# Summary of minimum direct gap and ionisation energy for films that contain tin

The minimum direct gap and ionisation energy of 9 films that contain tin were calculated with GPAW 26.7.0 at the revPBE level and are collected in the table. The crystal structures had been relaxed beforehand with PBE.

```
crystal	crystal structure	film	minimum direct gap (eV)	ionisation energy (eV)
Mg2Sn(111)	antifluorite	3.9 Å	0.64	3.7
SnPb4Te4Se(100)	Imm2	9.1 Å	0.84	4.3
Si2GeSn3(010)	Imm2	4.3 Å, H-capped	0.72	4.3
MgSnBi2(11-20)	R3m	4.8 Å	0.73	4.4
SiGeSn2(110)	C2/m	12.2 Å, H-capped	0.88	4.6
SnS(010)	Pnma	4.0 Å	1.42	5.0
SnSe2(001)	Fd-3m	11.1 Å	0.32	5.6
Cs2SnI4Br2(101)	I4/mmm	20.5 Å	0.65	5.6
GeSnO4(001)	P2_1/c	10.3 Å	0.98	6.9
```

At the top end, SnS(010) reaches a minimum direct gap of 1.42 eV, and at the bottom end SnSe2(001) has 0.32 eV. Across these crystals, the minimum direct gap shows no clear trend with the ionisation energy.